All 6 point defects in crystals that contain phosphorus in the table were run with PBE+D3(BJ) in CP2K, and the columns give maximum shift of a host atom and outward shift of the neighbours.

```
crystal      crystal structure                                                                      defect  max. shift of a host atom (Å)  mean outward shift of neighbours (Å)
Al3Ga3As2P4               Pmm2                           As-on-Al antisite (site 1 of 3), cell of 24 atoms                          0.134                                   0.1
Al2Ga2BP5                  R3m                            P-on-Ga antisite (site 2 of 2), cell of 30 atoms                          0.195                                   0.0
AlInSbP                   Pmm2                                          P-on-Al antisite, cell of 32 atoms                          0.242                                   0.0
Ga2In2As3P                Fmm2  Ga-on-In antisite, −1% biaxial strain in the (010) plane, cell of 32 atoms                          0.143                                  -0.1
Cd2P2O7                   C2/m                                   O vacancy (site 1 of 3), cell of 32 atoms                          0.316                                  -0.2
Ca2SnPCl3               P4/mmm                        Cl vacancy (next to 2 Ca and 2 Sn), cell of 27 atoms                          0.785                                  -0.3
```

For the Cl vacancy in Ca2SnPCl3 the outward shift of the neighbours is -0.3 Å, the smallest in the set, whereas the As-on-Al antisite in Al3Ga3As2P4 reaches 0.1 Å, the largest. There is a tendency for outward shift of the neighbours and maximum shift of a host atom to move in opposite directions: where the outward shift of the neighbours is larger, the maximum shift of a host atom is usually smaller. An exception shows up with the P-on-Al antisite in AlInSbP, whose outward shift of the neighbours of 0.0 Å is larger than that of the Ga-on-In antisite in Ga2In2As3P (-0.1 Å). Its maximum shift of a host atom, 0.242 Å, is nonetheless larger than the 0.143 Å of the Ga-on-In antisite in Ga2In2As3P. Splitting the table, the 3 crystals that contain aluminium average 0.0 Å in outward shift of the neighbours, and the others -0.2 Å.